### Table of gap between filled and empty levels, substitution energy and maximum atomic spin moment for point defects in crystals that contain boron

The table lists the gap between filled and empty levels, substitution energy and maximum atomic spin moment of 7 point defects in crystals that contain boron. All values were calculated with PBE in Quantum ESPRESSO.

| crystal | crystal structure | defect | gap between filled and empty levels (eV) | substitution energy (eV) | max. spin moment of an atom (μB) |
|---|---|---|---|---|---|
| KBe2BO3F2 | R32 | Si-doped, cell of 36 atoms | 1.793 | 2.28 | 0.09 |
| AlBN2 | P-4m2 | Pb-doped, cell of 32 atoms | 0.198 | 8.56 | 0.13 |
| CuBS2 | I-42d | I-doped, cell of 32 atoms | 0.178 | 3.22 | 0.14 |
| Na3BN2 | P2_1/c | Hg-doped, cell of 24 atoms | 0.134 | 5.51 | 0.37 |
| GaBO3 | R-3c | Zn-doped, cell of 40 atoms | 0.000 | 6.19 | 0.14 |
| VInB2O6 | R-3 | Sn-doped, cell of 40 atoms | 0.000 | 2.60 | 1.78 |
| AlBO3 | R-3c | Hg-doped, cell of 40 atoms | 0.000 | 9.12 | 0.20 |

As a rule here, the gap between filled and empty levels is smaller in crystals whose maximum atomic spin moment is larger. Compare Hg-doped Na3BN2 with Zn-doped GaBO3. With 0.37 μB against 0.14 μB, Hg-doped Na3BN2 has the larger maximum atomic spin moment. Its gap between filled and empty levels, however, is larger, at 0.134 eV against 0.000 eV. All defects here are neutral, and their energies refer to exchange of atoms with the pure elements.